The table below lists the electron affinity, ionisation energy and band gap of 11 films with (001) faces that contain oxygen, all calculated with r2SCAN in VASP. The calculations started from structures already relaxed with PBE.

| crystal | crystal structure | film | electron affinity (eV) | ionisation energy (eV) | band gap (eV) |
|---|---|---|---|---|---|
| Li2CO3(001) | C2/c | 11.5 Å | 0.66 | 6.4 | 5.76 |
| Li2HIO(001) | Pnma | 9.9 Å | 1.65 | 6.0 | 4.37 |
| Na4IrO4(001) | I4/m | 4.8 Å | 2.58 | 3.9 | 1.32 |
| LaNbO4(001) | I4_1/a | 11.7 Å | 2.91 | 7.2 | 4.29 |
| ZrTiO4(001) | P2/c | 10.3 Å | 3.75 | 6.5 | 2.72 |
| Al4GeO8(001) | C2/m | 22.9 Å | 4.39 | 6.9 | 2.52 |
| ZnWO4(001) | P2/c | 10.0 Å | 4.59 | 8.1 | 3.51 |
| TiO2(001) | – | 7 Å, O at the surface | 4.64 | 6.5 | 1.87 |
| VO2(001) | P4_2/mnm | 4.3 Å | 5.14 | 5.4 | 0.22 |
| Ag2CO3(001) | P2_1/m | 15.0 Å | 5.27 | 6.3 | 1.07 |
| GeSnO4(001) | P2/c | 10.1 Å | 6.58 | 7.7 | 1.16 |

The table showed a tendency for the band gap to be smaller in crystals whose electron affinity was larger. ZnWO4(001) and Na4IrO4(001) were one exception. Although ZnWO4(001) had the larger electron affinity (4.59 eV, against 2.58 eV for Na4IrO4(001)), its band gap of 3.51 eV was larger than the 1.32 eV of Na4IrO4(001). The electron affinity was largest for GeSnO4(001) (6.58 eV) and smallest for Li2CO3(001) (0.66 eV).